## Calculated band gaps for crystals that contain sulfur

This table holds calculated band gaps for 16 crystals that contain sulfur. The method was G0W0@PBE, and the program VASP. Before these calculations, the structures were relaxed with PBEsol, which is not the method used here. Mean atomic masses follow from the formulas alone and are not part of the computed results.

```
crystal       structure  band gap (eV)  mean atomic mass (u)
LaCuSO           P4/nmm          2.789                 62.63
ZnHgS2            P-4m2          1.139                 82.52
Mg2SeS             R-3m          3.272                 39.91
BeS            wurtzite          5.034                 20.54
K2SnAs2S6           P-3          2.178                 49.01
Zr2HfTiS4O4          C2          1.515                 50.09
PtS            P4_2/mmc          1.248                113.57
NaLiS          P6_3/mmc          4.771                 20.66
RbLiS          P6_3/mmc          4.163                 41.49
Na2MgSeS     I2_12_12_1          4.129                 36.26
Ba2SrSO6          Fm-3m          5.712                 49.03
ZrS2              Fd-3m          1.072                 51.78
CsInP2S6           Imm2          2.713                 50.20
LiScS2             R-3m          2.920                 29.00
MgS2               R-3m          2.412                 29.48
TaCu3S4           P-43m          2.743                 62.48
```

Among these crystals the band gap is largest for Ba2SrSO6 (5.712 eV) and smallest for ZrS2 (1.072 eV). A larger band gap mostly goes together with a lower mean atomic mass in this table. Ba2SrSO6 and LiScS2 do not follow the tendency. The band gap is 5.712 eV for Ba2SrSO6 and 2.920 eV for LiScS2, so larger for Ba2SrSO6, while the mean atomic mass of Ba2SrSO6 (49.03 u) is higher than that of LiScS2 (29.00 u).

Calculations of this kind do not show whether all of these crystals can be made, and some of them exist only on paper.